The table below lists the maximum atomic spin moment, distance to the site's neighbours and substitution energy of 8 niobium-doped crystals, calculated with PBE in the unnamed code.

| crystal | crystal structure | defect | max. spin moment of an atom (μB) | mean distance to neighbours (Å) | substitution energy (eV) |
|---|---|---|---|---|---|
| FeCu2GeS4 | I-42m | Nb-doped, cell of 32 atoms | 2.967 | 2.35 | −0.9 |
| ZrHf3O8 | Amm2 | Nb-doped, cell of 24 atoms | 0.455 | 2.01 | 3.4 |
| V2CoNiSi2 | P-4m2 | Nb-doped, cell of 24 atoms | 0.466 | 2.63 | −0.1 |
| Ba4Ti2PtO10 | Cmce | Nb-doped, cell of 34 atoms | 0.389 | 2.00 | 1.5 |
| HfSiC2 | Cm | Nb-doped, −1.5% biaxial strain in the (11-20) plane, cell of 32 atoms | 0.082 | 2.05 | 0.5 |
| TiAl2CoPt2 | Amm2 | Nb-doped, cell of 36 atoms | 0.526 | 2.79 | 1.0 |
| ZrSeF2 | P4/mmm | Nb-doped, cell of 32 atoms | 0.506 | 2.10 | 3.0 |
| Si3GeO8 | Cmmm | Nb-doped, cell of 48 atoms | 0.456 | 2.00 | −1.1 |

As a rule, though not without exception, a crystal with a larger distance to the site's neighbours also has a larger maximum atomic spin moment. The trend does not hold for every pair. Nb-doped HfSiC2 has the larger distance to the site's neighbours (2.05 Å against 2.00 Å), yet its maximum atomic spin moment is smaller than that of Nb-doped Si3GeO8 (0.082 μB against 0.456 μB). At one end of the maximum atomic spin moment range stands Nb-doped FeCu2GeS4 with 2.967 μB. At the other end stands Nb-doped HfSiC2 with 0.082 μB. Only neutral defects are considered, and the reference for exchanged atoms is the pure elements.